For 13 crystals of space group Pm, the formation energy and refractive index were calculated with r2SCAN, using the unnamed code. The values are given in the table below.

| crystal | formation energy (eV/atom) | long-wavelength refractive index |
|---|---|---|
| Bi4I3BrO4 | -1.08 | 2.549 |
| Si7SnC8 | -0.15 | 2.638 |
| Si7GeC8 | -0.27 | 2.597 |
| ScAlB2N4 | -1.13 | 2.372 |
| Mg4ClF7 | -3.49 | 1.408 |
| TaNbV2O10 | -2.70 | 2.250 |
| Si3CN4 | -0.47 | 2.278 |
| Ca4Cl5F3 | -3.23 | 1.687 |
| Al7GaP8 | -0.71 | 2.759 |
| Cs4Sn4Br5Cl7 | -1.57 | 1.886 |
| Si7PbC8 | -0.03 | 2.723 |
| CsRb3Pb4Br12 | -1.59 | 1.918 |
| Li2YSbTe3Se | -1.11 | 3.172 |

Crystals with a higher formation energy mostly have a higher refractive index as well. An exception is found in Si7GeC8 and Li2YSbTe3Se: Si7GeC8 has the higher formation energy of the two (-0.27 eV/atom against -1.11 eV/atom), yet its refractive index is lower than that of Li2YSbTe3Se (2.597 against 3.172).

For the 3 crystals that contain chlorine, the mean refractive index is 1.660. For the remaining crystals it is 2.526. The refractive index ranges from 1.408 for Mg4ClF7 to 3.172 for Li2YSbTe3Se. Along Si7GeC8 2.597, Si7SnC8 2.638, Si7PbC8 2.723, where only one element moves down its group, each step is accompanied by a rise in the refractive index.